Maximum gap near the Fermi level and maximum atomic spin moment for a set of nitrogen vacancies

The values below are calculated, not measured. They give the maximum gap near the Fermi level and maximum atomic spin moment of 9 nitrogen vacancies, from PBE runs in GPAW. The atomic positions and cells had been relaxed with PBEsol before these runs.

```
crystal	crystal structure	defect	max. gap near the Fermi level (eV)	max. spin moment of an atom (μB)
BN	wurtzite	N vacancy, +1.5% biaxial strain in the (0001) plane, cell of 35 atoms	3.2	0.052
Al2GaN3	Cm	N vacancy (site 2 of 6), cell of 35 atoms	2.5	0.067
Al3GaB2N6	Cm	N vacancy (site 6 of 6), cell of 35 atoms	2.4	0.086
Si3N4	P31c	N vacancy (site 2 of 4), cell of 27 atoms	2.4	0.110
SiGeN2O	Cm	N vacancy (next to 1 Ge and 2 Si), cell of 29 atoms	1.7	0.165
ScAl2GaN4	Pm	N vacancy (next to 1 Al, 1 Ga and 2 Sc), +3% biaxial strain in the (010) plane, cell of 31 atoms	1.2	0.125
Si5GeN8	I-4	N vacancy (next to 1 Ge and 2 Si), cell of 27 atoms	1.2	0.164
Si3Ge3N8	R3	N vacancy (next to 2 Ge and 1 Si), cell of 27 atoms	0.9	0.121
Ge2SiN4	Cc	N vacancy (site 3 of 4), cell of 27 atoms	0.8	0.147
```

In most cases, a crystal with a larger maximum gap near the Fermi level has a smaller maximum atomic spin moment. This is a tendency, not a law. Among the departures from this tendency is the N vacancy in SiGeN2O. Its maximum gap near the Fermi level of 1.7 eV exceeds the 0.9 eV of the N vacancy in Si3Ge3N8, whereas its maximum atomic spin moment (0.165 μB) is larger than the 0.121 μB found for the N vacancy in Si3Ge3N8.

Group the crystals that contain germanium. There are 4 of them, with a mean maximum gap near the Fermi level of 1.1 eV. The others average 2.3 eV. The maximum gap near the Fermi level is largest for the N vacancy in BN (3.2 eV) and smallest for the N vacancy in Ge2SiN4 (0.8 eV).